### Films with (001) faces and their maximum atomic spin moment and work function

We calculated the maximum atomic spin moment and work function of 16 films with (001) faces with PBEsol, using GPAW 26.7.0, and collected the results in the table.

```
crystal	crystal structure	film	max. spin moment of an atom (μB)	work function (eV)
BaSrCuO3(001)	–	13 Å, Sr at the surface	0.1	2.37
MnS2(001)	Fd-3m	7.0 Å	2.7	5.44
FeSi(001)	P2_13	4.4 Å	1.9	4.63
MnSe2(001)	Pa-3	11.6 Å	3.0	4.79
MnAs(001)	Pnma	6.0 Å	2.8	4.87
MnS(001)	rock salt	14.9 Å	3.9	4.11
Co2PtRh(001)	–	9 Å, Rh at the surface	1.9	5.00
Fe3Ni2(001)	–	13 Å, Ni at the surface	2.6	4.58
TiCr2S4(001)	C2/m	10.6 Å	1.4	4.78
FeNi(001)	Pmma	4.3 Å	2.8	4.71
CoPt(001)	Pmma	9.1 Å	2.0	5.39
Ta2Fe7(001)	–	13 Å, Ta at the surface	2.3	4.94
Ni2Au5Pd3(001)	–	12 Å, Ni at the surface	0.7	5.26
Ni3Pt2(001)	C2/m	8.3 Å	0.8	4.92
TiAu2(001)	–	13 Å, Au at the surface	0.3	5.27
NiPd(001)	–	9 Å, Pd at the surface	0.9	4.99
```

In this table, maximum atomic spin moment and work function show no clear relation.